For 9 films with (11-20) faces, the mean nearest-neighbour distance and surface energy given here were computed at the PET-MAD-S 1.6 level using UPET.

```
crystal	crystal structure	film	mean nearest-neighbour distance (Å)	surface energy (J/m²)
NbN(11-20)	NiAs type	6.0 Å	2.11	2.63
YBiO3(11-20)	P3m1	5.6 Å	2.14	0.79
GaAs(11-20)	wurtzite	8.0 Å	2.43	0.60
GaInSbP(11-20)	P3m1	4.2 Å	2.43	0.30
BaSrF4(11-20)	R-3m	6.4 Å	2.48	0.57
Hg5Te2Se2S(11-20)	R3m	6.8 Å	2.63	0.20
CsMgCl3(11-20)	P6_3/mmc	7.4 Å	2.67	0.19
GeTe(11-20)	R3m	12.7 Å	2.78	0.31
InAg(11-20)	P3m1	9.8 Å	2.81	0.48
```

Crystals with a higher surface energy tend to have a smaller mean nearest-neighbour distance, although the trend is not without exceptions. One departure concerns InAg(11-20) and Hg5Te2Se2S(11-20). The surface energy is 0.48 J/m² for InAg(11-20) and 0.20 J/m² for Hg5Te2Se2S(11-20), while the mean nearest-neighbour distance is 2.81 Å and 2.63 Å respectively, so the mean nearest-neighbour distance of InAg(11-20) is larger despite the higher surface energy. Among the crystals listed, NbN(11-20) has the highest surface energy, at 2.63 J/m², while CsMgCl3(11-20) has the lowest, at 0.19 J/m².